The calculations covered 10 crystals that contain indium. They were done in VASP with rVV10. The table records the mean nearest-neighbour distance and effective electron mass for each.

| crystal | structure | mean nearest-neighbour distance (Å) | electron mass (mₑ) |
|---|---|---|---|
| AlIn3P4 | Cm | 2.48 | 0.07 |
| Al2GaIn2N5 | R3m | 1.97 | 0.11 |
| ScAl2In2N5 | R3m | 2.00 | 0.18 |
| LuGaIn2O6 | P-6m2 | 2.10 | 0.19 |
| AlGaIn2O6 | P-6m2 | 1.99 | 0.21 |
| ScGaIn2O6 | P-6m2 | 2.07 | 0.22 |
| InBi2SbS6 | R3m | 2.75 | 0.22 |
| InGeSb3S7 | P3m1 | 2.71 | 0.23 |
| InBiS3 | R3m | 2.71 | 0.24 |
| In2ICl | Amm2 | 3.05 | 0.25 |

In2ICl had the largest effective electron mass in the table, 0.25 mₑ. AlIn3P4 had the smallest, 0.07 mₑ. Mean nearest-neighbour distance and effective electron mass tended to rise together. A larger mean nearest-neighbour distance usually came with a larger effective electron mass. Compare AlIn3P4 with AlGaIn2O6. The mean nearest-neighbour distance of AlIn3P4 was 2.48 Å, that of AlGaIn2O6 was 1.99 Å. The effective electron mass came to 0.07 mₑ and 0.21 mₑ. So the effective electron mass of AlIn3P4 was smaller, against the tendency. The 4 crystals that contain aluminium had a mean effective electron mass of 0.14 mₑ. The others averaged 0.23 mₑ.